# Layer spacing, energy above the bulk and mean nearest-neighbour distance in sheets that contain antimony, computed values

The table lists 10 sheets that contain antimony. For each one it gives the layer spacing, energy above the bulk and mean nearest-neighbour distance. All values were calculated with r2SCAN+D3(BJ) in VASP.

```json
[
  {"crystal": "VSbS4", "form": "2 layers", "layer spacing (Å)": 5.8096, "energy above the bulk (J/m²)": 0.34, "mean nearest-neighbour distance (Å)": 2.388},
  {"crystal": "NbSbSe4", "form": "2 layers", "layer spacing (Å)": 6.1842, "energy above the bulk (J/m²)": 0.31, "mean nearest-neighbour distance (Å)": 2.588},
  {"crystal": "SbBr3", "form": "2 layers", "layer spacing (Å)": 6.4301, "energy above the bulk (J/m²)": 0.16, "mean nearest-neighbour distance (Å)": 2.605},
  {"crystal": "SbAsI3Cl3", "form": "2 layers", "layer spacing (Å)": 6.4932, "energy above the bulk (J/m²)": 0.15, "mean nearest-neighbour distance (Å)": 2.501},
  {"crystal": "In2SbI", "form": "3 layers", "layer spacing (Å)": 8.9441, "energy above the bulk (J/m²)": 0.23, "mean nearest-neighbour distance (Å)": 2.921},
  {"crystal": "BiSbS3", "form": "2 layers", "layer spacing (Å)": 9.2838, "energy above the bulk (J/m²)": 0.27, "mean nearest-neighbour distance (Å)": 2.534},
  {"crystal": "BiSbSe3", "form": "2 layers", "layer spacing (Å)": 9.7251, "energy above the bulk (J/m²)": 0.32, "mean nearest-neighbour distance (Å)": 2.855},
  {"crystal": "Bi3SbTeSe3S2", "form": "2 layers", "layer spacing (Å)": 9.7896, "energy above the bulk (J/m²)": 0.34, "mean nearest-neighbour distance (Å)": 2.819},
  {"crystal": "BiSb3Te2Se4", "form": "2 layers", "layer spacing (Å)": 9.9493, "energy above the bulk (J/m²)": 0.33, "mean nearest-neighbour distance (Å)": 2.816},
  {"crystal": "BiSb5Te7Se2", "form": "2 layers", "layer spacing (Å)": 10.3119, "energy above the bulk (J/m²)": 0.30, "mean nearest-neighbour distance (Å)": 2.958}
]
```

Compare the mean nearest-neighbour distance and layer spacing columns. Mostly, where the mean nearest-neighbour distance is larger, the layer spacing is larger too. Take In2SbI and BiSb3Te2Se4. The mean nearest-neighbour distance of In2SbI is larger (2.921 Å vs. 2.816 Å), but its layer spacing is smaller (8.9441 Å vs. 9.9493 Å). This goes against the trend. Of all crystals in the table, BiSb5Te7Se2 has the largest mean nearest-neighbour distance (2.958 Å). VSbS4 has the smallest mean nearest-neighbour distance (2.388 Å).